For 18 crystals that contain nickel, the Fermi velocity, density of states near the Fermi level, density and maximum zone-centre phonon frequency without LO shift were calculated with PBEsol using the unnamed plane-wave code and are given below.

```
crystal                mean Fermi velocity (×10⁵ m/s)  DOS within 0.2 eV of the Fermi level (states/eV per atom)  density (g/cm³)  max. phonon at Γ, no LO shift (cm⁻¹)
AlNiRu2 (F-43m)                                  1.60                                                      1.209              9.3                                   304
NiSnSb (half-Heusler)                            6.63                                                      0.625              8.1                                   144
NiSi (Pmmn)                                      5.75                                                      0.270              6.4                                   413
NiAuO2 (R-3m)                                    2.82                                                      0.537             10.7                                   570
Ni2AgSi (Heusler)                                6.14                                                      0.535              8.7                                   248
TiNi2B (Heusler)                                 2.57                                                      0.718              7.1                                   315
Al2NiRh (C2/m)                                   4.30                                                      0.583              6.9                                   384
ZnNi2Ge (Heusler)                                6.41                                                      0.472              9.1                                   220
Ta3Ni (Cu3Au type)                               3.66                                                      1.156             15.6                                   196
TiNiRuW (F-43m)                                  2.22                                                      1.122             11.7                                   220
InNi2Bi (P4mm)                                   5.15                                                      0.435             10.6                                   212
NiPd2Sn (Heusler)                                6.02                                                      0.571             11.0                                   194
VNi2 (Immm)                                      3.50                                                      0.849              8.5                                   278
AlNiCu2 (F-43m)                                  8.11                                                      0.398              7.6                                   315
CrNi3 (P-6m2)                                    2.24                                                      1.496              9.0                                   326
NiBi (NiAs type)                                 6.29                                                      0.637             11.8                                   222
GaNiCu (P3m1)                                    4.78                                                      0.561              8.8                                   259
AlNiCu2 (Heusler)                                7.95                                                      0.408              7.6                                   312
```

A higher density of states near the Fermi level mostly goes with a lower Fermi velocity. The trend does not hold for NiSnSb and InNi2Bi. Although the density of states near the Fermi level of NiSnSb is higher (0.625 states/eV per atom versus 0.435 states/eV per atom), its Fermi velocity, 6.63 ×10⁵ m/s, is higher than that of InNi2Bi, 5.15 ×10⁵ m/s.

A further exception is NiBi: its density of states near the Fermi level is higher than that of NiAuO2 (0.637 states/eV per atom against 0.537 states/eV per atom), yet its Fermi velocity is higher (6.29 ×10⁵ m/s against 2.82 ×10⁵ m/s). A mean Fermi velocity of 6.95 ×10⁵ m/s is found for the 3 crystals that contain copper, against 4.35 ×10⁵ m/s for all others.